## Elastic constant C44 and elastic constant C33 of crystals that contain titanium

The following values of elastic constant C44 and elastic constant C33 were obtained by calculation for 9 crystals that contain titanium. All calculations used PBEsol as implemented in Quantum ESPRESSO 7.5.

| crystal | structure | C44 (GPa) | C33 (GPa) |
|---|---|---|---|
| TiAlN2 | P4/mmm | 194.7 | 459.4 |
| TiNbC | R3m | 10.7 | 274.6 |
| HfTiN2 | P4/mmm | 143.4 | 648.4 |
| ZrTi2NbN4 | P4mm | 130.4 | 595.6 |
| TiSi2C3 | P3m1 | 32.2 | 423.5 |
| Ba2TiSnO6 | P4mm | 100.2 | 200.2 |
| TiSiSe | P4/nmm | 97.9 | 182.5 |
| TiMoN2 | P4/mmm | 106.5 | 650.3 |
| TiWC | P3m1 | 104.0 | 488.1 |

- The highest elastic constant C44 in the table is that of TiAlN2, at 194.7 GPa, and the lowest is that of TiNbC, at 10.7 GPa.
- As a tendency, the crystals whose elastic constant C44 is higher also show a higher elastic constant C33.
- Against the tendency, TiAlN2 shows a higher elastic constant C44 than TiMoN2 (194.7 GPa against 106.5 GPa) together with a lower elastic constant C33 (459.4 GPa against 650.3 GPa).
- The 3 crystals that contain carbon have a mean elastic constant C44 of 49.0 GPa. The others have a mean of 128.8 GPa.